Crystals of space group Fm-3m and their band gap, Poisson's ratio and Young's modulus

Below you'll find 11 crystals of space group Fm-3m with their band gap, Poisson's ratio and Young's modulus. These are calculated values. The method was HSE06, run in VASP 6.6.1.

\begin{tabular}{lrrr}
\hline
crystal & band gap (eV) & Poisson's ratio & Young's modulus (GPa) \\
\hline
Ca2SiGeO6 & 4.1 & 0.228 & 368.1 \\
Ba2ZrTiO6 & 3.9 & 0.242 & 272.3 \\
Sr2TiSnO6 & 4.9 & 0.250 & 268.1 \\
Ca2NbAlO6 & 4.6 & 0.254 & 285.0 \\
Ba2TiPbO6 & 3.1 & 0.255 & 228.6 \\
Rb2PtCl6 & 3.5 & 0.262 & 16.6 \\
Cs2PtCl6 & 3.6 & 0.266 & 13.6 \\
K2PtCl6 & 3.4 & 0.269 & 18.6 \\
Sr2LuFeO6 & 1.8 & 0.278 & 206.0 \\
NbAlPb2O6 & 3.7 & 0.279 & 251.8 \\
Sr2YFeO6 & 2.0 & 0.295 & 186.0 \\
\hline
\end{tabular}

Band gap and Poisson's ratio mostly move in opposite directions. Where the band gap is larger, the Poisson's ratio is usually lower. NbAlPb2O6 is one case that doesn't fit. Its band gap of 3.7 eV is larger than the 3.1 eV of Ba2TiPbO6. Its Poisson's ratio of 0.279 is higher than the 0.255 of Ba2TiPbO6. The mean band gap is 2.9 eV for the 3 crystals that contain strontium. It is 3.7 eV for all others.